Exercise: comparing mean nearest-neighbour distance and minimum optical phonon frequency across crystals of space group Pm-3m

The values in the table are not measured but calculated: mean nearest-neighbour distance and minimum optical phonon frequency for 12 crystals of space group Pm-3m, obtained with r2SCAN in VASP 6.6.1. Unlike the other columns, the mean atomic mass comes straight from the formula and not from the calculations.

```
crystal	mean nearest-neighbour distance (Å)	mean atomic mass (u)	min. optical phonon at Γ (cm⁻¹)
Cs3TeF	3.167	109	35
Pb3SbN	2.751	151	-248
Y3InC	2.663	79	100
Lu3AlC	2.560	113	91
LaGa6	2.551	80	-64
Sc3InO	2.406	53	153
NiPd3Si8	2.396	50	74
Cd3HgO4	2.383	75	78
ZrV3C4	2.157	37	165
Li3ClO	2.087	14	158
AlNi3C	2.025	43	110
Ni4N	2.001	50	130
```

In this set, no crystal has a minimum optical phonon frequency above that of ZrV3C4 (165 cm⁻¹), and none has one below that of Pb3SbN (−248 cm⁻¹). Crystals with a higher mean atomic mass mostly have a lower minimum optical phonon frequency. A case that runs against it is Y3InC, whose mean atomic mass of 79 u exceeds the 50 u of NiPd3Si8, while its minimum optical phonon frequency of 100 cm⁻¹ is higher than the value for NiPd3Si8, 74 cm⁻¹. Another exception is found when we compare Lu3AlC with LaGa6. The mean atomic mass of Lu3AlC is higher, 113 u against 80 u, but its minimum optical phonon frequency is higher: 91 cm⁻¹ for Lu3AlC and −64 cm⁻¹ for LaGa6. In the table of phonon frequencies, a negative entry stands for an imaginary frequency. An imaginary frequency tells us that the structure is not stable in this form.